## Mean nearest-neighbour distance and elastic constant C11 of crystals of three elements

This table holds the mean nearest-neighbour distance and elastic constant C11 that I calculated for 10 crystals of three elements. The calculations were done with PET-OMAD-S in UPET 0.3.1.

| crystal | mean nearest-neighbour distance (Å) | C11 (GPa) |
|---|---|---|
| Li7BiO6 (R3) | 1.93 | 155.36 |
| LuZnSn (half-Heusler) | 2.80 | 97.93 |
| Ta3Al3N8 (R-3m) | 1.98 | 410.53 |
| AlInSe3 (R-3) | 2.57 | 118.07 |
| MgAg2Au (Heusler) | 2.81 | 94.08 |
| LiMg2Pt (Heusler) | 2.75 | 95.45 |
| LuCo3B2 (P6/mmm) | 2.18 | 374.39 |
| Si7PbC8 (R3m) | 1.90 | 408.12 |
| Rb2SnI6 (Fm-3m) | 3.13 | 16.54 |
| SrAs2C (R-3m) | 2.12 | 29.94 |

In most cases a higher elastic constant C11 goes along with a smaller mean nearest-neighbour distance. An exception is LuZnSn: its elastic constant C11 (97.93 GPa) is higher than that of SrAs2C (29.94 GPa), yet its mean nearest-neighbour distance (2.80 Å) is larger than that of SrAs2C (2.12 Å). The largest value of elastic constant C11 in this set, 410.53 GPa, is that of Ta3Al3N8. The smallest, 16.54 GPa, is that of Rb2SnI6.